**Crystals that contain sodium: band gap on the k-point mesh and net spin moment per atom**

For 14 crystals that contain sodium, the band gap on the k-point mesh and net spin moment per atom were calculated with r2SCAN. The calculations were run in VASP 6.6.1, and the results are collected in the table below. The geometries used here come from an earlier relaxation with PBE+U. Zero stands for any gap under 0.1 eV. The mean atomic mass is determined by the formula and does not depend on the calculations.

| crystal | structure | gap on the k-point mesh (eV) | net moment per atom (μB) | mean atomic mass (u) |
|---|---|---|---|---|
| NaLiMn2O4 | Imma | 0.0 | 1.00 | 25.5 |
| NaCr7O12 | Im-3 | 0.0 | 0.95 | 28.9 |
| Na3Mn6O13 | C2/m | 0.0 | 0.86 | 27.6 |
| Na4VFe3O8 | C2/m | 0.0 | 0.81 | 27.4 |
| Na2Cr2O3F2 | C2/m | 0.3 | 0.67 | 26.2 |
| Na4Cr5O12 | P-3 | 0.0 | 0.48 | 25.9 |
| Na3CoF6 | P2_1/c | 1.1 | 0.40 | 24.2 |
| NaMnCuF6 | P4_2nm | 0.5 | 0.33 | 28.4 |
| Na2CrPtF7 | Cc | 0.8 | 0.18 | 38.7 |
| KNa5NiO4 | Cc | 0.3 | 0.18 | 25.2 |
| Na4Fe3O6 | C2/m | 0.8 | 0.00 | 27.3 |
| K2NaFe2F7 | Ccce | 1.3 | 0.00 | 28.8 |
| NaCrF4 | P2_1/c | 2.8 | 0.00 | 25.2 |
| K2Na2Mn3O6 | P-1 | 0.3 | 0.00 | 29.6 |

Where the net spin moment per atom is larger, the band gap on the k-point mesh is mostly smaller. Na3CoF6 and K2Na2Mn3O6 run against this tendency. Na3CoF6 has the larger net spin moment per atom (0.40 μB against 0.00 μB), yet its band gap on the k-point mesh is larger (1.1 eV against 0.3 eV). Averaged over the 3 crystals that contain potassium, the net spin moment per atom is 0.06 μB. The remaining crystals average 0.52 μB.